### Crystals of three elements: effective hole mass, effective electron mass and band gap

The following values of the effective hole mass, effective electron mass and band gap refer to 8 crystals of three elements and were obtained from PBE+D3(BJ) calculations performed with CP2K 2026.2. The crystal structures had been relaxed with r2SCAN before these calculations were performed. No calculation enters the mean atomic mass, which is determined by the formula of each crystal.

```
crystal,structure,mean atomic mass (u),hole mass (mₑ),electron mass (mₑ),band gap (eV)
Al2In3Sb5,C2,100.72,0.065,0.025,0.353
Al2Ga3Sb5,C2,87.19,0.087,0.037,0.591
Al3SbAs2,I-4m2,58.76,0.213,0.141,1.244
In2Ge2O7,Fd-3m,44.26,1.766,0.188,1.363
LiInSe2,I-42d,69.93,0.435,0.213,1.628
Mg2Ge3O8,C2/m,30.35,2.603,0.324,3.276
CsCu2Br3,Cmcm,83.29,1.937,0.324,1.469
K2SnBr6,P4/mnc,75.15,1.258,0.454,1.531
```

At the upper end of the band gap values stands Mg2Ge3O8, with 3.276 eV. At the lower end stands Al2In3Sb5, with 0.353 eV. Taken as a whole, the data suggest that a larger band gap is usually accompanied by a larger effective electron mass. An exception is LiInSe2 compared with CsCu2Br3: its band gap is larger, 1.628 eV against 1.469 eV, yet its effective electron mass, 0.213 mₑ, is smaller than the 0.324 mₑ of CsCu2Br3. A mean band gap of 0.729 eV is found for the 3 entries that contain antimony, compared with 1.853 eV for the rest of the table.